# Computed maximum shift of a host atom, gap between filled and empty levels and defect formation energy of selected point defects in crystals that contain arsenic

For 11 point defects in crystals that contain arsenic, maximum shift of a host atom, gap between filled and empty levels and defect formation energy were computed at the PBEsol level using the unnamed plane-wave code and are summarized in the table.

```
crystal       crystal structure                                                      defect  max. shift of a host atom (Å)  gap between filled and empty levels (eV)  defect formation energy (eV)
GaAl3As4                   Amm2                         Al-on-Ga antisite, cell of 64 atoms                          0.003                                       1.1                         -0.26
Al4Ga3AsP6                  R3m           Ga-on-Al antisite (site 3 of 4), cell of 56 atoms                          0.006                                       1.0                          0.35
Ga3As2P                    Imm2   P-on-Ga antisite (next to 3 As and 1 P), cell of 30 atoms                          0.084                                       0.2                          2.50
Al5GaAs3P3                 P3m1                          P-on-Ga antisite, cell of 48 atoms                          0.103                                       0.0                          2.34
In4SbAsP2                  Pmm2  As-on-In antisite (next to 2 P and 2 Sb), cell of 32 atoms                          0.148                                       0.3                          1.25
Al6Sb3As2P                   Pm           As-on-Al antisite (site 4 of 6), cell of 48 atoms                          0.207                                       0.3                          1.56
Al5Ga2Sb2As5                R3m           Sb-on-Al antisite (site 3 of 5), cell of 42 atoms                          0.308                                       0.1                          2.32
Al2AsP                       Cm                  Al vacancy (site 2 of 6), cell of 47 atoms                          0.341                                       0.0                          4.32
GaBAs2                      R3m                          As-on-B antisite, cell of 28 atoms                          0.443                                       0.4                          0.53
AlIn6As7                     Cm                  As vacancy (site 5 of 7), cell of 27 atoms                          0.689                                       0.0                          2.32
FeAs2                      Pnnm                           Ar interstitial, cell of 25 atoms                          1.503                                       0.0                          8.47
```

In most cases the gap between filled and empty levels is smaller where the defect formation energy is higher. Compared with the As vacancy in AlIn6As7, the P-on-Ga antisite in Ga3As2P has a higher defect formation energy (2.50 eV against 2.32 eV), while its gap between filled and empty levels is larger (0.2 eV against 0.0 eV). The gap between filled and empty levels averages 0.5 eV over the 6 entries that contain gallium and 0.1 eV over all other entries.

The defects considered carry no charge, and the elemental phases serve as the source and sink of exchanged atoms.